Using LDA as implemented in SIESTA, the band gap and lattice parameter b were calculated for 8 crystals of space group P2 that contain oxygen. The results are shown below.

| crystal | band gap (eV) | b (Å) |
|---|---|---|
| ScTa2AlO8 | 3.56 | 5.518 |
| MgZnW2O8 | 3.05 | 5.630 |
| MgCdW2O8 | 3.03 | 5.739 |
| ZrHfTiSiO8 | 2.65 | 5.381 |
| AuW2SbO8 | 1.11 | 5.589 |
| InCuW2O8 | 0.66 | 5.726 |
| ZrHfTiMoO8 | 0.00 | 5.524 |
| ZrHfNbMoO8 | 0.00 | 5.602 |

Comparing the lattice parameter b and the band gap column, we find no clear trend between them. Compare MgCdW2O8 with InCuW2O8. Their lattice parameters b are almost equal, 5.739 Å and 5.726 Å, while their band gaps differ clearly: 3.03 eV against 0.66 eV.